Crystals that contain tantalum, calculated mean nearest-neighbour distance, Debye temperature, shear modulus and bulk modulus

Calculations with PBEsol in the unnamed code gave the mean nearest-neighbour distance, Debye temperature, shear modulus and bulk modulus shown here. The set covers 14 crystals that contain tantalum.

```
crystal,structure,mean nearest-neighbour distance (Å),elastic Debye temperature (K),shear modulus (GPa),bulk modulus (GPa)
TaNb5N6,P-62m,2.19,714.4,216,345.4
TaSi3C4,P3m1,1.92,667.5,118,215.4
TaNb2CN2,Amm2,2.22,664.5,206,327.0
TaNbN2,Amm2,2.19,648.7,221,352.3
TaMoN2,P-6m2,2.19,614.1,200,365.1
TiTaSi4,F222,2.53,600.4,131,174.3
TiTaSi4,P2/c,2.53,597.0,129,174.0
NaTaO3,cubic perovskite,2.14,593.3,117,206.5
TaSi2,Fddd,2.54,493.7,121,184.7
TaNi2Si2,I4/mmm,2.33,429.7,84,218.0
TiTaW2Si4,Pmm2,2.56,408.8,90,197.6
TaNb3CN3,P3m1,1.99,372.8,56,237.8
TaNi,P4/nmm,2.56,343.0,87,230.4
TaPt,P4/mmm,2.79,340.9,131,272.4
```

The Debye temperature spans from 340.9 K for TaPt to 714.4 K for TaNb5N6. In most cases, where the Debye temperature is higher, the shear modulus is higher.

Compare NaTaO3 and TaPt. NaTaO3 has the higher Debye temperature, 593.3 K against 340.9 K. Its shear modulus, 117 GPa, is still lower than the 131 GPa of TaPt. TaSi3C4 and TaNb2CN2 nearly match in Debye temperature (667.5 K, 664.5 K). In shear modulus they are well apart (118 GPa, 206 GPa).